Point defects in crystals that contain germanium: change in volume per atom and distance to the site's neighbours

For 11 point defects in crystals that contain germanium, the change in volume per atom and distance to the site's neighbours given below were calculated with PET-OMat-S, using UPET.

```
crystal,crystal structure,defect,change in volume (%),mean distance to neighbours (Å)
Si5Ge3,P-43m,10% Sb,4.2,2.6188
Si4Ge,R-3m,"P-doped, cell of 30 atoms",-0.6,2.3644
GeB12C2,Cm,"Si-doped, cell of 30 atoms",3.6,2.0915
Ni2Pd4Ge3,Amm2,12.5% Li,-1.1,2.5781
Si3Ge,P-6m2,4.17% P,-0.3,2.4100
Mg4SiGe,R-3m,"6.25% Li, +1.6% biaxial strain in the (0001) plane",-0.2,2.7915
SiGe2Sn,Pmm2,16.7% As,1.5,2.5519
CdCu2GeS4,Pmn2_1,12.5% Br,5.8,2.7563
GeO2,P3_121,"Ni-doped, cell of 27 atoms",0.3,1.8167
Si2GeN4,I-42d,"O-doped, cell of 28 atoms",0.1,1.8717
SiGe,R-3m,"25% Al, −1% biaxial strain in the (0001) plane",3.1,2.4973
```

Of the crystals listed, CdCu2GeS4 with 12.5% Br has the largest change in volume per atom (5.8 %) and Ni2Pd4Ge3 with 12.5% Li the smallest (−1.1 %). The values show no systematic dependence of the change in volume per atom on the distance to the site's neighbours. Mg4SiGe with 6.25% Li and CdCu2GeS4 with 12.5% Br differ little in distance to the site's neighbours, 2.7915 Å compared with 2.7563 Å, but considerably in change in volume per atom, −0.2 % compared with 5.8 %.